# Crystals that contain carbon: volume per atom and Fermi velocity

The following values of the volume per atom and Fermi velocity refer to 14 crystals that contain carbon and were obtained from MS2 calculations performed with VASP 6.6.1.

```
crystal,structure,volume per atom (Å³),mean Fermi velocity (×10⁵ m/s)
ThC,rock salt,18.74,4.33
TiNbAlC,R3m,14.21,3.44
NbC,zinc blende,13.98,5.79
ZrHfCN,P4/mmm,12.13,8.90
Hf2CN,R-3m,11.83,9.28
ZrNbCN,P4/mmm,11.77,7.86
TaSiC2,Pmm2,11.42,4.03
HfTaCN,P4/mmm,11.20,9.17
HfMoCN,P4/mmm,11.02,5.16
HfWCN,P4/mmm,10.98,6.39
HfVCN,P4/mmm,10.52,4.50
MoC,WC type,10.31,5.63
TiWCN,R3m,10.01,6.54
VC,rock salt,8.88,4.85
```

Of all entries, the Fermi velocity is highest for Hf2CN and lowest for TiNbAlC, the values being 9.28 ×10⁵ m/s and 3.44 ×10⁵ m/s respectively. Within this table, the volume per atom and the Fermi velocity show no clear relation to each other. Although the volume per atom of TiNbAlC (14.21 Å³) is close to that of NbC (13.98 Å³), their Fermi velocity values, 3.44 ×10⁵ m/s and 5.79 ×10⁵ m/s, are distinctly different. A mean Fermi velocity of 7.22 ×10⁵ m/s is found for the 8 entries that contain nitrogen, compared with 4.68 ×10⁵ m/s for the rest of the table.